**Density and volume per atom for crystals that contain thallium**

SIESTA 5.4.2 calculations with LDA gave the density and volume per atom of the 16 crystals that contain thallium tabulated below. Mean atomic mass is derived from composition and is not a calculated result. Volumes from LDA are usually slightly smaller than measured ones, which makes the densities slightly too high.

```
crystal             density (g/cm³)  volume per atom (Å³)  mean atomic mass (u)
TlP (CsCl type)                 9.1                  21.4                   118
TlAgI2 (P4/mmm)                 8.1                  29.1                   142
NaTlF2 (R-3m)                   7.2                  15.3                    66
Ga4Tl4Se5S3 (P3m1)              6.5                  25.4                    99
Tl8TeSe4S3 (P3m1)               7.6                  29.8                   136
LiTlI2 (P4/mmm)                 6.3                  30.6                   116
InTlPN (R3m)                    7.3                  20.7                    91
Zr3Tl (Pm-3n)                   9.3                  21.3                   120
TlGe2AsN4 (I-4)                 7.3                  13.7                    60
AlTlTeSe (R3m)                  6.2                  29.2                   109
KTl2Bi3S6 (C2/m)                6.8                  25.8                   106
InTlTe2 (I4/mcm)                7.7                  30.8                   144
GaTlTeSe (P-3m1)                6.8                  29.3                   120
InTlAs2 (P4/mmm)                8.2                  23.8                   117
Na3Ga2Tl3N6 (P-6)               7.1                  15.2                    65
AlTlF4 (P4/mmm)                 6.4                  13.3                    51
```

- Mean atomic mass and volume per atom tend to rise together: a higher mean atomic mass mostly means a larger volume per atom.
- The tendency fails for Zr3Tl compared with AlTlTeSe: mean atomic mass 120 u against 109 u, yet volume per atom 21.3 Å³ against 29.2 Å³, so its volume per atom is smaller despite its higher mean atomic mass.
- With almost equal mean atomic mass, 118 u for TlP and 120 u for GaTlTeSe, the two differ clearly in volume per atom: 21.4 Å³ against 29.3 Å³.
- The 4 crystals that contain tellurium have a mean volume per atom of 29.8 Å³, the others one of 21.3 Å³.
- Of these crystals, InTlTe2 has the largest volume per atom, at 30.8 Å³, and AlTlF4 the smallest volume per atom, at 13.3 Å³.